This memo covers 18 crystals that contain silicon. For each, formation energy and Young's modulus were calculated with PET-OMat-S, using UPET.

<table>
<tr><th>crystal</th><th>structure</th><th>formation energy (eV/atom)</th><th>Young's modulus (GPa)</th></tr>
<tr><td>SiGe5C6</td><td>P31m</td><td>0.2697</td><td>341</td></tr>
<tr><td>ZrSi5Ge2C4</td><td>Pmm2</td><td>0.1401</td><td>106</td></tr>
<tr><td>Si4GeSn3</td><td>Fmm2</td><td>0.1364</td><td>86</td></tr>
<tr><td>Si5C</td><td>Imm2</td><td>0.1186</td><td>181</td></tr>
<tr><td>Na2Al2SiAs</td><td>P4mm</td><td>-0.2126</td><td>43</td></tr>
<tr><td>NiCu2PtSi4</td><td>Pm</td><td>-0.2247</td><td>123</td></tr>
<tr><td>Co2Ni2SiGe</td><td>P3m1</td><td>-0.3075</td><td>124</td></tr>
<tr><td>SrSi2</td><td>I4_1/amd</td><td>-0.3656</td><td>87</td></tr>
<tr><td>Ni2RuSi6</td><td>Immm</td><td>-0.3724</td><td>124</td></tr>
<tr><td>NiIr2RuSi8</td><td>Cmmm</td><td>-0.4150</td><td>121</td></tr>
<tr><td>Pt3RuSiGe3</td><td>Pm</td><td>-0.4846</td><td>159</td></tr>
<tr><td>TiIrSi2</td><td>Pmc2_1</td><td>-0.5115</td><td>145</td></tr>
<tr><td>TaNb3Si8</td><td>C222</td><td>-0.5297</td><td>299</td></tr>
<tr><td>Y4MnFe3Si4</td><td>P-4m2</td><td>-0.6280</td><td>122</td></tr>
<tr><td>ZrHfSi2</td><td>Pmc2_1</td><td>-0.8770</td><td>221</td></tr>
<tr><td>ZrTiSiN</td><td>R3m</td><td>-1.0868</td><td>115</td></tr>
<tr><td>NaLiSi4N6</td><td>Cm</td><td>-1.1338</td><td>288</td></tr>
<tr><td>Zr3Si3N8</td><td>P-6</td><td>-1.1392</td><td>101</td></tr>
</table>

The formation energy does not follow the Young's modulus in any clear way in this set. The Young's modulus ranges from 43 GPa for Na2Al2SiAs to 341 GPa for SiGe5C6.